# Calculated density of states near the Fermi level and defect formation energy of point defects in crystals that contain carbon

For 10 point defects in crystals that contain carbon I computed the density of states near the Fermi level and defect formation energy with PBEsol. The calculations were carried out in Quantum ESPRESSO 7.5, and the table summarizes the results.

| crystal | crystal structure | defect | DOS within 0.4 eV of the Fermi level (states/eV per atom) | defect formation energy (eV) |
|---|---|---|---|---|
| W2C | P-31m | H interstitial, cell of 28 atoms | 0.537 | 0.305 |
| NbC | zinc blende | H interstitial, cell of 33 atoms | 0.469 | -0.252 |
| ZrVC2 | P4/mmm | C vacancy (next to 4 V and 2 Zr), +1.5% biaxial strain in the (001) plane, cell of 31 atoms | 0.393 | -1.505 |
| Nb2CS | P6_3/mmc | C interstitial, cell of 33 atoms | 0.405 | 3.604 |
| TiTaC2 | R-3m | O interstitial, cell of 29 atoms | 0.283 | 1.935 |
| Si2Ge5C | P3m1 | Ge vacancy (site 2 of 5), cell of 31 atoms | 0.232 | 1.621 |
| WSi4C5 | R3m | O interstitial, cell of 41 atoms | 0.158 | -0.809 |
| Zr4Al2CO | P-3m1 | C vacancy, cell of 31 atoms | 0.553 | 2.985 |
| ZrTaC2 | R-3m | Zr vacancy, cell of 27 atoms | 0.228 | 6.609 |
| ZrHf4C5 | R-3m | C vacancy (site 3 of 3), cell of 29 atoms | 0.147 | 1.120 |

Knowing the defect formation energy of a crystal here gives no clear indication of its density of states near the Fermi level. The defect formation energy ranges from -1.505 eV for the C vacancy in ZrVC2 to 6.609 eV for the Zr vacancy in ZrTaC2. Each defect is treated as neutral, and atoms exchanged in forming it are referred to the pure elements.